Below are density and Young's modulus for 18 crystals of space group Pm. Every value is a calculated result. The calculations used PET-MAD-S 1.6 and were run in UPET.

```
crystal       density (g/cm³)  Young's modulus (GPa)
AlGa5As3P2N               4.7                 115.66
GaIn3N4                   6.8                 168.60
CuAg5Sb2                  9.4                  38.85
Sc6AlIn3N10               5.7                 322.74
Hf3TaSi3Ge               10.9                 217.00
Si2Sn3C3                  5.5                 167.04
Si5Ge6Sn                  4.3                 106.16
ZrVSiGe                   6.3                 197.03
Ti4Pd3PtSi8               6.6                 138.22
AlIn4SbAsP3               4.8                  73.26
Al3GaSb2AsP               4.1                  84.80
NaHfAl4                   4.6                  79.20
Al2Ga4Sb2PN3              4.8                  88.50
ZnCdHg2S4                 6.1                  47.99
MgHg3SeS3                 6.4                  40.03
Hg6TeSe3S2                7.7                  34.50
Al3Ga3As5N                4.6                 112.33
Pd8Si7Ge                  7.8                 163.07
```

No clear tendency links the density to the Young's modulus in these data. For ZrVSiGe the density is 6.3 g/cm³, and for MgHg3SeS3 it is 6.4 g/cm³. These are close. The Young's modulus is 197.03 GPa and 40.03 GPa, which is a clear difference.